### Calculated values of defect formation energy, maximum shift of a host atom and outward shift of the neighbours for sulfur vacancies

This brief records the defect formation energy, maximum shift of a host atom and outward shift of the neighbours calculated for 9 sulfur vacancies. All values came from PET-MAD-S 1.6 calculations run in UPET 0.3.1.

```
crystal    crystal structure                                      defect  defect formation energy (eV)  max. shift of a host atom (Å)  mean outward shift of neighbours (Å)
Mo6SnS8                  R-3   S vacancy (3-fold site), cell of 29 atoms                          2.54                          0.121                                 0.010
Cu6SeS5                 P3m1   S vacancy (site 2 of 5), cell of 35 atoms                          1.64                          1.772                                -0.569
Pb7TeSeS5                R3m   S vacancy (site 2 of 5), cell of 41 atoms                          2.55                          0.180                                -0.020
In2SiS                   R3m                 S vacancy, cell of 27 atoms                          2.44                          0.832                                -0.475
HgPbTeS                  R3m                 S vacancy, cell of 31 atoms                          0.75                          1.225                                -0.285
LiNbSO                  Pmm2                 S vacancy, cell of 31 atoms                          1.99                          1.451                                -0.239
WSn3S8                  R-3m  S vacancy (next to 3 Sn), cell of 23 atoms                          0.47                          0.158                                -0.016
Cd2TeS                   R3m   S vacancy (site 1 of 2), cell of 31 atoms                          3.05                          0.954                                -0.263
Cd4PbS5                 C2/m  S vacancy (next to 6 Cd), cell of 29 atoms                          3.34                          0.562                                -0.294
```

The S vacancy in Mo6SnS8 had the largest outward shift of the neighbours, at 0.010 Å, and the S vacancy in Cu6SeS5 the smallest, at -0.569 Å. In general, the outward shift of the neighbours was smaller where the maximum shift of a host atom was larger. Against this, the S vacancy in LiNbSO had a larger maximum shift of a host atom than the S vacancy in In2SiS (1.451 Å and 0.832 Å), while its outward shift of the neighbours was larger (-0.239 Å and -0.475 Å).

Defect energies were given for neutral defects, with atoms exchanged against the pure elements.